## Calculated outward shift of the neighbours, maximum shift of a host atom and gap between filled and empty levels for sulfur vacancies

Calculated values of outward shift of the neighbours, maximum shift of a host atom and gap between filled and empty levels follow for 17 sulfur vacancies. Method: rev-vdW-DF2. Program: VASP 6.6.1.

| crystal | crystal structure | defect | mean outward shift of neighbours (Å) | max. shift of a host atom (Å) | gap between filled and empty levels (eV) |
|---|---|---|---|---|---|
| W3MoS8 | Pmm2 | S vacancy (site 4 of 4), cell of 23 atoms | −0.031 | 0.040 | 0.24 |
| SnSeS | P3m1 | S vacancy, cell of 26 atoms | 0.076 | 0.799 | 0.30 |
| WS2 | P6_3/mmc | S vacancy, cell of 23 atoms | −0.044 | 0.052 | 0.44 |
| SbS | P-3m1 | S vacancy (site 3 of 3), cell of 35 atoms | −0.247 | 0.340 | 0.00 |
| MoTeS | P-3m1 | S vacancy, +3% biaxial strain in the (0001) plane, cell of 23 atoms | 0.009 | 0.122 | 0.00 |
| PdPtSe2S2 | P-1 | S vacancy (next to 2 Pt and 1 S), cell of 23 atoms | 0.029 | 0.541 | 0.16 |
| PdPtSe3S | P2_1 | S vacancy, cell of 23 atoms | −0.030 | 0.420 | 0.12 |
| Ga3InS4 | P3m1 | S vacancy (site 4 of 4), cell of 31 atoms | −0.137 | 0.139 | 0.42 |
| Mo2TeSe2S | P3m1 | S vacancy, cell of 23 atoms | −0.009 | 0.066 | 0.00 |
| W3Se2S4 | Cm | S vacancy (site 3 of 4), cell of 26 atoms | −0.034 | 0.084 | 0.63 |
| GeSb2S4 | R3m | S vacancy (site 4 of 4), cell of 27 atoms | −0.112 | 0.141 | 0.09 |
| Mo4TeSe4S3 | P3m1 | S vacancy (site 1 of 3), cell of 35 atoms | 0.032 | 0.142 | 0.00 |
| SiS2 | Ibam | S vacancy, cell of 35 atoms | −0.041 | 0.324 | 2.51 |
| Sn4SeS7 | P3m1 | S vacancy (site 3 of 7), cell of 35 atoms | 0.058 | 0.651 | 0.52 |
| WSeS | Pm | S vacancy (site 1 of 4), cell of 23 atoms | −0.046 | 0.056 | 0.39 |
| GeSb2Te3S | R3m | S vacancy, cell of 27 atoms | −0.031 | 0.211 | 0.00 |
| WMoTe2S2 | P3m1 | S vacancy (next to 3 Mo), cell of 23 atoms | −0.018 | 0.049 | 0.00 |

The gap between filled and empty levels does not follow the outward shift of the neighbours in any clear way in this set.